Calculated formation energy, density and mean nearest-neighbour distance for crystals of space group Cmmm

Calculations with HSE06 in the unnamed plane-wave code were carried out for 14 crystals of space group Cmmm, and the resulting formation energy, density and mean nearest-neighbour distance are collected in the table. The column with the mean atomic mass is derived from the formula, not from the calculated results.

```
crystal      formation energy (eV/atom)  density (g/cm³)  mean atomic mass (u)  mean nearest-neighbour distance (Å)
Ba3Ni                             0.038            3.850                117.67                               3.0893
AlWS4                            -0.561            4.962                 56.51                               2.3436
AlWSe2S2                         -0.458            5.832                 72.15                               2.3872
InMoO4                           -1.765            6.379                 45.79                               1.9674
AlWSe4                           -0.307            6.513                 87.78                               2.4682
Zr4C3O                           -1.509            6.840                 52.12                               2.3053
Al6Co2RhRu3                      -0.809            7.559                 57.16                               2.5136
Ta2O5                            -2.937            7.634                 63.13                               1.9305
AlWO4                            -2.458            7.731                 45.80                               1.8951
VMoGe4                           -0.151            8.303                 72.90                               2.6419
TaNbAl10Pt4                      -0.723            9.014                 82.75                               2.5952
V5Au                             -0.058            9.149                 75.28                               2.4587
TiTaMo4                          -0.174           10.707                102.10                               2.6992
TiNbPd14                         -0.441           11.314                101.92                               2.7232
```

The smallest mean nearest-neighbour distance is obtained for AlWO4 (1.8951 Å) and the largest mean nearest-neighbour distance for Ba3Ni (3.0893 Å). On the whole, mean atomic mass increases along with mean nearest-neighbour distance: where the mean nearest-neighbour distance is larger, the mean atomic mass is usually higher too. A counterexample is given by VMoGe4 and AlWSe4. Although VMoGe4 has the larger mean nearest-neighbour distance (2.6419 Å against 2.4682 Å), a lower mean atomic mass is obtained for it (72.90 u against 87.78 u). The same is seen when AlWS4 is compared with Ta2O5. Although the mean nearest-neighbour distance of AlWS4 is larger (2.3436 Å vs. 1.9305 Å), the mean atomic mass of AlWS4 is lower, at 56.51 u compared with 63.13 u for Ta2O5. Similar mean nearest-neighbour distance does not mean similar mean atomic mass here: AlWSe4 and Al6Co2RhRu3 are at 2.4682 Å and 2.5136 Å in mean nearest-neighbour distance, but at 87.78 u and 57.16 u in mean atomic mass. Whether each of these crystals can be made is not settled by calculations like these, and some exist only on paper.